Films that contain hydrogen: calculated ionisation energy and surface energy

The table below lists the ionisation energy and surface energy of 10 films that contain hydrogen, calculated with PBE in ABINIT 10.8.3.

```
crystal         crystal structure    film  ionisation energy (eV)  surface energy (J/m²)
BaHCl(100)                 P4/nmm  11.1 Å                    4.75                    0.4
CaH2(010)                    Pnma   5.4 Å                    4.53                    0.7
KBH4(001)                   F-43m  10.0 Å                    6.68                    0.1
LiH(110)                rock salt   8.5 Å                    4.42                    0.7
AlH3(11-20)                  R-3c   9.0 Å                    6.61                    0.6
CaHCl(11-20)             P6_3/mmc   7.7 Å                    5.06                    0.5
Cs3HBr2(11-20)              P-6m2   9.8 Å                    3.81                    0.1
Li2PdH4(101)               I4/mmm   3.7 Å                    5.61                    0.2
SrH2(111)                fluorite  10.2 Å                    4.17                    0.3
RbH(001)                rock salt  15.1 Å                    3.50                    0.1
```

The ionisation energy does not appear to follow the surface energy in any consistent way here. In terms of ionisation energy, the extremes are KBH4(001) (6.68 eV) and RbH(001) (3.50 eV).